Table of density of states near the Fermi level, distance to the site's neighbours and change in volume per atom for antimony-doped crystals

Calculations with PBE in VASP give the density of states near the Fermi level, distance to the site's neighbours and change in volume per atom of the 13 antimony-doped crystals listed below.

```
crystal     crystal structure                                                             defect  DOS within 0.4 eV of the Fermi level (states/eV per atom)  mean distance to neighbours (Å)  change in volume (%)
Ag5Pb2O6                P-31m                                         Sb-doped, cell of 26 atoms                                                      0.100                            2.043                 −0.44
SiGe4Sn3                P-43m                                         Sb-doped, cell of 32 atoms                                                      0.140                            2.717                  0.97
CuBiTeO                P4/nmm                                         Sb-doped, cell of 32 atoms                                                      0.180                            2.640                  0.24
Si3Ge                     R-3                                         Sb-doped, cell of 32 atoms                                                      0.192                            2.656                  1.65
W2MoSi4Ge2                 Cm                                         Sb-doped, cell of 27 atoms                                                      0.200                            2.750                  2.11
Rb2Sc2Bi2S             I4/mmm                                         Sb-doped, cell of 35 atoms                                                      0.285                            3.111                 −0.35
PdAs2                    Pa-3                                         Sb-doped, cell of 24 atoms                                                      0.293                            2.621                  1.66
NiSi2                fluorite                                         Sb-doped, cell of 24 atoms                                                      0.319                            2.487                  4.44
Ta3CN2                  P-6m2                                         Sb-doped, cell of 24 atoms                                                      0.371                            2.413                  2.29
WMoN2                    P3m1                                         Sb-doped, cell of 32 atoms                                                      0.468                            2.400                  2.94
TiTaSi2                  Immm  Sb-doped, +1% biaxial strain in the (010) plane, cell of 32 atoms                                                      0.525                            2.985                  2.45
MoSiC2                  P-4m2                                         Sb-doped, cell of 32 atoms                                                      0.604                            2.191                  1.09
NiMoP                   P-62m                                         Sb-doped, cell of 27 atoms                                                      0.716                            2.410                  3.44
```

Crystals with a higher density of states near the Fermi level mostly have a larger change in volume per atom as well. Compare Sb-doped MoSiC2 with Sb-doped NiSi2: a higher density of states near the Fermi level for Sb-doped MoSiC2 (0.604 states/eV per atom against 0.319 states/eV per atom) comes with a smaller change in volume per atom (1.09 % against 4.44 %). The density of states near the Fermi level ranges from 0.100 states/eV per atom for Sb-doped Ag5Pb2O6 to 0.716 states/eV per atom for Sb-doped NiMoP. The 4 crystals that contain molybdenum have a mean density of states near the Fermi level of 0.497 states/eV per atom, the others one of 0.267 states/eV per atom.